Below are density of states near the Fermi level, distance to the site's neighbours and maximum atomic spin moment of 6 point defects in crystals that contain nitrogen, all computed with PBEsol in VASP 6.6.1.

| crystal | crystal structure | defect | DOS within 0.4 eV of the Fermi level (states/eV per atom) | mean distance to neighbours (Å) | max. spin moment of an atom (μB) |
|---|---|---|---|---|---|
| Ti3CrN4 | Pm-3m | 25% Cl | 0.55 | 2.2434 | 2.7 |
| ZrTi2Cr2N5 | R3m | 20% C | 0.44 | 2.1811 | 2.4 |
| Ti2CrN3 | P-3m1 | Mo-doped, cell of 24 atoms | 0.45 | 2.1415 | 2.3 |
| ZrHfTiN3 | P3m1 | Cr-doped, cell of 24 atoms | 0.38 | 2.1380 | 0.0 |
| CrW2MoN4 | P-3m1 | Ni-doped, cell of 32 atoms | 0.48 | 2.1316 | 1.1 |
| VMoN2 | P3m1 | 12.5% Fe | 0.45 | 2.1034 | 2.0 |

Maximum atomic spin moment ranges from 0.0 μB for Cr-doped ZrHfTiN3 to 2.7 μB for Ti3CrN4 with 25% Cl. The distance to the site's neighbours is mostly larger where the maximum atomic spin moment is larger. Compare VMoN2 with 12.5% Fe with Cr-doped ZrHfTiN3. With 2.0 μB, VMoN2 with 12.5% Fe has the larger maximum atomic spin moment (against 0.0 μB), yet its distance to the site's neighbours of 2.1034 Å is smaller than the 2.1380 Å of Cr-doped ZrHfTiN3.